Calculations with r2SCAN+D3(BJ), run in GPAW 26.7.0, gave the band gap and effective hole mass of 17 crystals of three elements, which are listed in the table. Before these calculations, the structures were relaxed with PBEsol.

| crystal | structure | band gap (eV) | hole mass (mₑ) |
|---|---|---|---|
| GaAgTe2 | I-42d | 0.8 | 0.164 |
| Cu4BrCl3 | P3m1 | 1.0 | 0.962 |
| K4Br3Cl | Pm-3m | 5.3 | 1.420 |
| Na2CuBr3 | P-3m1 | 2.0 | 2.178 |
| GaAlP2 | P-4m2 | 1.9 | 0.298 |
| In3AsP2 | Imm2 | 0.7 | 0.135 |
| MgCd3S4 | P-4m2 | 2.0 | 0.459 |
| CaBe2As2 | P-3m1 | 1.0 | 0.230 |
| Al4As3P | P-43m | 1.7 | 0.288 |
| Al3InP4 | P-4m2 | 1.9 | 0.336 |
| GaBP2 | P3m1 | 0.5 | 0.323 |
| Ga3AlAs4 | Pm | 1.3 | 0.188 |
| CaBe2Sb2 | P-3m1 | 0.5 | 0.185 |
| Al4AsP3 | P-43m | 1.6 | 0.336 |
| Na6BiP | P-6m2 | 0.4 | 0.202 |
| Cs2RbI3 | I4/mmm | 4.5 | 1.242 |
| Na4SeS | Pmmn | 2.8 | 1.538 |

The largest effective hole mass in the table was found for Na2CuBr3 (2.178 mₑ), the smallest effective hole mass for In3AsP2 (0.135 mₑ). Across the table, the band gap was generally larger for crystals whose effective hole mass was larger. Comparing Cu4BrCl3 with GaAlP2 went against the tendency: the effective hole mass of Cu4BrCl3 was larger (0.962 mₑ against 0.298 mₑ), yet its band gap was smaller (1.0 eV against 1.9 eV). We compared the 3 crystals that contain bromine with the rest: their mean effective hole mass was 1.520 mₑ, compared with 0.423 mₑ for the others.